# Results for point defects in crystals that contain tin: distance to the site's neighbours and change in volume per atom

The values in this table come from MACE-MPA-0 calculations in MACE and cover the distance to the site's neighbours and change in volume per atom of 13 point defects in crystals that contain tin.

| crystal | crystal structure | defect | mean distance to neighbours (Å) | change in volume (%) |
|---|---|---|---|---|
| SiGe2SnO8 | Imm2 | 16.7% B | 1.93 | 0.08 |
| WGe2SnO8 | Cmm2 | B-doped, cell of 24 atoms | 2.06 | 1.21 |
| Si4GeSn2C5 | P3m1 | 6.25% Bi | 2.35 | 2.33 |
| Si4GeSn | P3m1 | Al-doped, cell of 24 atoms | 2.48 | 1.16 |
| Si2Ge3Sn | Cm | Al-doped, cell of 36 atoms | 2.52 | 0.68 |
| SiGe2Sn | R3m | Al-doped, +3% biaxial strain in the (0001) plane, cell of 28 atoms | 2.54 | -0.41 |
| ZrSn3S8 | R-3m | P-doped, cell of 24 atoms | 2.56 | 1.08 |
| PtSn3P2 | P1 | 12.5% Ge | 2.62 | 0.96 |
| Mn3Co3Sn2 | Amm2 | 8.33% Ti | 2.76 | 0.91 |
| CdSnP2 | R3m | 7.14% Te | 2.83 | 2.39 |
| Cu3Ag3Sn2 | Pmm2 | 8.33% Au | 2.91 | 0.24 |
| AuSn | NiAs type | Ge-doped, cell of 32 atoms | 2.92 | 0.49 |
| Ti3Sn | P6_3/mmc | Pb-doped, cell of 24 atoms | 2.98 | 0.61 |

Sorting by change in volume per atom leaves the distance to the site's neighbours without a recognizable pattern.